The following table gives calculated values of density and volume per atom for 12 crystals that contain cadmium. The calculations were carried out in LAMMPS at the Stillinger-Weber level. No calculation was needed for the mean atomic mass, which is obtained directly from the chemical formula.

```
crystal      structure  density (g/cm³)  volume per atom (Å³)  mean atomic mass (u)
Zn3CdTeSe2S       Cmm2              5.3                 24.65                  78.3
CdHg3Te4           R3m              7.5                 33.77                 153.1
CdHgSeS         P222_1              6.7                 26.40                 106.0
Cd4TeS3           Amm2              5.2                 26.93                  84.2
Cd2TeSe          I-42d              5.8                 30.69                 107.8
Cd5SeS4            R3m              5.0                 25.39                  76.9
ZnCd3HgS5           Cm              5.3                 23.81                  76.3
ZnCd3Se2S2          Pm              5.2                 24.89                  78.1
ZnCdTe2         Pmn2_1              5.8                 31.03                 108.2
CdTe            P3_221              6.2                 32.06                 120.0
ZnCd3Se2S2        Fmm2              5.2                 24.95                  78.1
ZnCd5S6             Cm              4.7                 23.95                  68.3
```

A general tendency emerges from the data, in that a higher density is usually found in crystals with a higher mean atomic mass. Not all crystals follow the trend, as Cd4TeS3 and ZnCd3HgS5 show. The mean atomic mass is higher for Cd4TeS3 (84.2 u versus 76.3 u), but the density of Cd4TeS3, 5.2 g/cm³, is lower than that of ZnCd3HgS5, 5.3 g/cm³. The density follows from two quantities: the mean atomic mass in u, divided by the volume per atom in Å³, and multiplied by 1.6605 to convert the result to g/cm³. Averaged over the 3 crystals that contain mercury, the density comes to 6.5 g/cm³, compared with 5.4 g/cm³ for the others.